Using PET-OMAD-S as implemented in UPET 0.3.1, the distance to the site's neighbours, substitution energy and change in volume per atom of 8 lead-doped crystals were calculated. The results are shown below.

| crystal | crystal structure | defect | mean distance to neighbours (Å) | substitution energy (eV) | change in volume (%) |
|---|---|---|---|---|---|
| Al3BAs2P2 | P3m1 | Pb-doped, cell of 32 atoms | 2.58 | −0.2 | 4.91 |
| TaP | WC type | Pb-doped, cell of 36 atoms | 2.70 | 5.1 | 2.73 |
| AlIn2As3 | Imm2 | Pb-doped, cell of 30 atoms | 2.74 | 1.5 | 2.43 |
| NiPdSiGe | Pm | Pb-doped, cell of 32 atoms | 2.75 | 1.2 | 2.50 |
| Al2SbAs | P-4m2 | Pb-doped, cell of 32 atoms | 2.81 | 1.2 | 1.84 |
| La2Al6AgAu | P4mm | Pb-doped, cell of 30 atoms | 2.83 | 0.4 | 1.96 |
| InAlSb2 | R3m | Pb-doped, cell of 28 atoms | 2.94 | 0.8 | 2.05 |
| Ba5Ga5Sn | P-6m2 | Pb-doped, cell of 44 atoms | 3.49 | 0.2 | 0.27 |

The distance to the site's neighbours is largest for Pb-doped Ba5Ga5Sn and smallest for Pb-doped Al3BAs2P2, with values of 3.49 Å and 2.58 Å. As a rule, though with some exceptions, the crystals with the larger distances to the site's neighbours have the smaller changes in volume per atom. Not every pair follows the pattern. For Pb-doped InAlSb2 and Pb-doped Al2SbAs, the distances to the site's neighbours are 2.94 Å and 2.81 Å, so Pb-doped InAlSb2 has the larger distance to the site's neighbours, yet the changes in volume per atom are 2.05 % and 1.84 %, and the change in volume per atom of Pb-doped InAlSb2 is the larger one.

Each defect is taken as neutral, and its energy is computed for atoms exchanged with the pure elements.